Density of states near the Fermi level, work function and surface energy of films with (101) faces

Let me start with what is in the table: 16 films with (101) faces and their density of states near the Fermi level, work function and surface energy, each value from an unnamed-code calculation with PBE.

| crystal | crystal structure | film | DOS within 0.2 eV of the Fermi level (states/eV per atom) | work function (eV) | surface energy (J/m²) |
|---|---|---|---|---|---|
| FeNi(101) | P4/mmm | 12.3 Å | 0.813 | 4.89 | 2.169 |
| TiCu(101) | P4/nmm | 8.3 Å | 1.032 | 4.27 | 2.162 |
| TiV4Si3(101) | I4/mcm | 10.6 Å | 0.868 | 4.18 | 2.064 |
| Co2Pt3Rh(101) | P4/mmm | 10.6 Å | 1.397 | 4.90 | 2.001 |
| NiPt(101) | P4/mmm | 13.0 Å | 1.553 | 5.30 | 1.673 |
| LaMn2Si2(101) | I4/mmm | 11.3 Å | 0.772 | 4.55 | 1.662 |
| Zr2Al(101) | I4/mcm | 16.9 Å | 1.143 | 3.64 | 1.639 |
| ZnPd(101) | P4/mmm | 4.4 Å | 0.322 | 4.54 | 1.128 |
| CoIrSi4(101) | P4/mmm | 12.8 Å | 0.347 | 4.98 | 1.090 |
| KFe2As2(101) | I4/mmm | 7.2 Å | 0.731 | 3.91 | 0.816 |
| Sr2Cu6P5(101) | I4/mmm | 12.2 Å | 0.271 | 3.97 | 0.795 |
| CrSb2(101) | I4/mcm | 6.5 Å | 0.763 | 4.47 | 0.595 |
| CuO(101) | P4_2/mmc | 5.1 Å | 0.710 | 5.57 | 0.474 |
| In2Ag(101) | I4/mcm | 6.6 Å | 0.508 | 3.97 | 0.469 |
| NaBi(101) | P4/mmm | 8.5 Å | 0.391 | 3.57 | 0.280 |
| Na2Zn(101) | I4/mcm | 11.2 Å | 0.490 | 2.73 | 0.275 |

- Of all the crystals here, FeNi(101) gives the highest surface energy, 2.169 J/m², and Na2Zn(101) the lowest surface energy, 0.275 J/m².
- Most of the time, the crystal with the higher surface energy is also the one with the higher density of states near the Fermi level.
- Not every pair fits. With 1.128 J/m², ZnPd(101) has a higher surface energy than CuO(101) (0.474 J/m²), and still its density of states near the Fermi level of 0.322 states/eV per atom is lower than that of CuO(101), 0.710 states/eV per atom.